## Table of density of states near the Fermi level and maximum atomic spin moment for films that contain cobalt

Unnamed-code calculations with r2SCAN supplied the density of states near the Fermi level and maximum atomic spin moment of the 11 films that contain cobalt tabulated below. The geometries used here come from an earlier relaxation with PBEsol.

| crystal | crystal structure | film | DOS within 0.2 eV of the Fermi level (states/eV per atom) | max. spin moment of an atom (μB) |
|---|---|---|---|---|
| MnAl2Co(110) | – | 8 Å, Al at the surface | 0.45 | 3.407 |
| FeCo(001) | Imma | 15.9 Å | 0.51 | 3.080 |
| FeCo2(11-20) | P-6m2 | 6.1 Å | 0.75 | 3.066 |
| Co2RhRu2(11-20) | R3m | 6.5 Å | 1.24 | 2.069 |
| CoCu3(001) | C2/c | 7.0 Å | 0.46 | 1.932 |
| AlCo2Cu(001) | C2/c | 4.1 Å | 0.58 | 1.882 |
| CoNiRu2(110) | Pmmm | 4.2 Å | 1.19 | 1.879 |
| CoRu(001) | – | 12 Å, Ru at the surface | 1.26 | 1.852 |
| AlCo(001) | C2/m | 11.6 Å | 0.52 | 1.452 |
| Co2Pd4Si3(010) | Amm2 | 20.6 Å | 0.45 | 1.347 |
| CoS2(001) | Pa-3 | 8.1 Å | 0.27 | 0.931 |

CoRu(001) shows the highest density of states near the Fermi level in the table (1.26 states/eV per atom), while CoS2(001) shows the lowest (0.27 states/eV per atom). In this set, the maximum atomic spin moment does not follow the density of states near the Fermi level in any recognizable way. FeCo(001) and AlCo(001) have nearly the same density of states near the Fermi level, 0.51 states/eV per atom and 0.52 states/eV per atom, but clearly different maximum atomic spin moments, 3.080 μB and 1.452 μB.